For 8 films with (100) faces, the mean nearest-neighbour distance and work function given here were obtained from calculations with PBE, performed in Quantum ESPRESSO.

```
crystal        crystal structure                    film  mean nearest-neighbour distance (Å)  work function (eV)
Ni4ReMo(100)                C2/m                  11.5 Å                                2.522                 5.1
PtGe(100)                   Pnma                   8.7 Å                                2.503                 4.8
NiGe(100)                      –  8 Å, Ge at the surface                                2.379                 4.6
Nb3B2(100)                P4/mbm                   6.2 Å                                2.135                 3.9
TiMo(100)                   Cmmm                   7.9 Å                                2.601                 3.6
ZrTiSi2(100)              Pmn2_1                   3.7 Å                                2.522                 4.0
NiSi(100)                   Pnma                   5.2 Å                                2.286                 4.9
Fe3Co2Pd(100)               Cmmm                   8.0 Å                                2.472                 4.7
```

Within this table, the mean nearest-neighbour distance and the work function show no clear relation to each other. The largest work function in the table belongs to Ni4ReMo(100), with 5.1 eV. The smallest work function is that of TiMo(100), with 3.6 eV.